**Computed density and lattice parameter a of crystals of space group P-62m**

The density and lattice parameter a given here for 11 crystals of space group P-62m came from CHGNet 0.3.0 calculations run in the chgnet package. The mean atomic mass in the table was not a result of the calculations but followed from the formula.

```
crystal     density (g/cm³)  mean atomic mass (u)   a (Å)
ZrO                   6.639                    54  5.3222
TiCoSi                5.699                    45  6.1697
CrNiAs                7.628                    62  6.1838
ScFeGe                6.023                    58  6.4028
Pd2Si                 9.139                    80  6.4381
HfFeGe               10.976                   102  6.5219
TiPdGe                7.908                    76  6.6440
NbReSi               11.188                   102  6.7535
SrLi2HfGe2            5.703                    71  7.0933
GdInAu               10.851                   156  7.7663
Ba2NaLiAs2            4.317                    76  8.0644
```

At the two ends of the range of lattice parameter a stood Ba2NaLiAs2 with 8.0644 Å and ZrO with 5.3222 Å. A larger lattice parameter a tended to go with a higher mean atomic mass in this table. Not every pair followed it. SrLi2HfGe2 had a larger lattice parameter a than Pd2Si (7.0933 Å against 6.4381 Å), but a mean atomic mass of 71 u, which was lower than the 80 u of Pd2Si.